Computed change in volume per atom and distance to the site's neighbours of boron-doped crystals that contain carbon

The following table summarizes calculated change in volume per atom and distance to the site's neighbours for 7 boron-doped crystals that contain carbon. The calculations employed PBEsol as implemented in VASP.

| crystal | crystal structure | defect | change in volume (%) | mean distance to neighbours (Å) |
|---|---|---|---|---|
| SiC | R3m | B-doped, +2% biaxial strain in the (111) plane, cell of 32 atoms | -1.0 | 1.77 |
| Si3SnC4 | Amm2 | B-doped, cell of 32 atoms | 1.0 | 2.01 |
| Si2Ge2SnC | P3m1 | B-doped, cell of 24 atoms | 0.7 | 1.97 |
| Hf6C5 | C2/m | B-doped, cell of 33 atoms | 0.7 | 2.33 |
| TaC | WC type | B-doped, cell of 36 atoms | 0.6 | 2.31 |
| GeSn4C3 | P-43m | B-doped, cell of 32 atoms | -3.1 | 2.20 |
| Hf2SnC | P6_3/mmc | B-doped, cell of 32 atoms | 0.9 | 2.30 |

The present results reveal no clear association between distance to the site's neighbours and change in volume per atom. The change in volume per atom ranges from -3.1 % for B-doped GeSn4C3 to 1.0 % for B-doped Si3SnC4.